# Volume per atom and formation energy of crystals of space group F-43m

Here we compare 9 crystals of space group F-43m by their volume per atom and formation energy. All values come from calculations with PBE in VASP.

| crystal | volume per atom (Å³) | formation energy (eV/atom) |
|---|---|---|
| SiSnS4 | 49.7 | 0.149 |
| Nd4FeHg | 27.5 | -0.124 |
| Y4CdNi | 25.9 | -0.312 |
| Ta4FeTe4Se4 | 25.3 | -0.476 |
| Nd3Y5Zn2Fe2 | 25.1 | -0.079 |
| CuRu2P2I2 | 21.5 | -0.180 |
| SrHfMoO6 | 14.2 | -2.749 |
| VFeNiGe | 12.2 | -0.194 |
| SrMgTaAlO6 | 11.6 | -2.769 |

Of all entries, SiSnS4 has the highest formation energy, at 0.149 eV/atom, and SrMgTaAlO6 the lowest formation energy, at -2.769 eV/atom. As a rule, the volume per atom is larger where the formation energy is higher. Nd3Y5Zn2Fe2 runs against this tendency: its formation energy is higher than that of Y4CdNi (-0.079 eV/atom against -0.312 eV/atom), yet its volume per atom is smaller (25.1 Å³ against 25.9 Å³). Another exception comes from CuRu2P2I2 and Ta4FeTe4Se4. The formation energy of CuRu2P2I2 is higher (-0.180 eV/atom versus -0.476 eV/atom), yet CuRu2P2I2 has a smaller volume per atom than Ta4FeTe4Se4, with 21.5 Å³ compared with 25.3 Å³.